# Crystals of space group P4/mmm that contain carbon and their calculated formation energy, density of states near the Fermi level and lattice parameter c

Each of the 10 crystals of space group P4/mmm that contain carbon in the table was calculated with r2SCAN using GPAW, and the columns give their formation energy, density of states near the Fermi level and lattice parameter c.

| crystal | formation energy (eV/atom) | DOS within 0.2 eV of the Fermi level (states/eV per atom) | c (Å) |
|---|---|---|---|
| TiVC2 | -0.779 | 0.418 | 4.22 |
| TiTaC2 | -0.950 | 0.280 | 4.39 |
| NbMoC2 | -0.297 | 0.454 | 4.42 |
| NbMoCN | -0.491 | 0.543 | 4.44 |
| TaNbCN | -0.881 | 0.388 | 4.45 |
| ZrMoC2 | -0.446 | 0.414 | 4.49 |
| ZrTiC2 | -0.955 | 0.130 | 4.53 |
| HfTaC2 | -0.951 | 0.252 | 4.54 |
| HfNbC2 | -0.920 | 0.283 | 4.55 |
| ZrHfC2 | -1.103 | 0.118 | 4.68 |

- The lattice parameter c and the density of states near the Fermi level run roughly against each other: a larger lattice parameter c usually comes with a lower density of states near the Fermi level.
- The trend does not hold for ZrMoC2 and TiTaC2. With 4.49 Å, ZrMoC2 has the larger lattice parameter c (against 4.39 Å for TiTaC2), but its density of states near the Fermi level is higher: 0.414 states/eV per atom against 0.280 states/eV per atom.
- The lattice parameter c ranges from 4.22 Å for TiVC2 to 4.68 Å for ZrHfC2.